For 9 films with (11-20) faces that contain copper, the mean nearest-neighbour distance and surface energy were computed with LAMMPS using EAM. The values are collected in the table below.

\begin{tabular}{lrrrr}
\hline
crystal & crystal structure & film & mean nearest-neighbour distance (Å) & surface energy (J/m²) \\
\hline
Al2CuAg(11-20) & R3m & 4.3 Å & 2.6549 & 1.29 \\
Al4NiCu2(11-20) & R3m & 6.9 Å & 2.5923 & 1.26 \\
Cu3AgPt(11-20) & R3m & 4.1 Å & 2.5363 & 1.85 \\
AlCu(11-20) & WC type & 5.5 Å & 2.5328 & 1.42 \\
Cu2Ag(11-20) & P-3m1 & 4.0 Å & 2.5325 & 1.43 \\
AlNiCu2(11-20) & P3m1 & 6.7 Å & 2.5187 & 1.57 \\
CoCuPt(11-20) & P3m1 & 5.3 Å & 2.5030 & 2.42 \\
Ni2Cu5(11-20) & R-3m & 6.3 Å & 2.4953 & 2.48 \\
CoNiCu(11-20) & P3m1 & 3.7 Å & 2.4592 & 2.04 \\
\hline
\end{tabular}

Within this set, Al2CuAg(11-20) shows the largest mean nearest-neighbour distance and CoNiCu(11-20) the smallest. A higher surface energy generally goes along with a smaller mean nearest-neighbour distance in this table. The tendency is not without exceptions. Thus Cu3AgPt(11-20) has a higher surface energy than Cu2Ag(11-20) (1.85 J/m² against 1.43 J/m²), yet its mean nearest-neighbour distance is larger: 2.5363 Å compared with 2.5325 Å.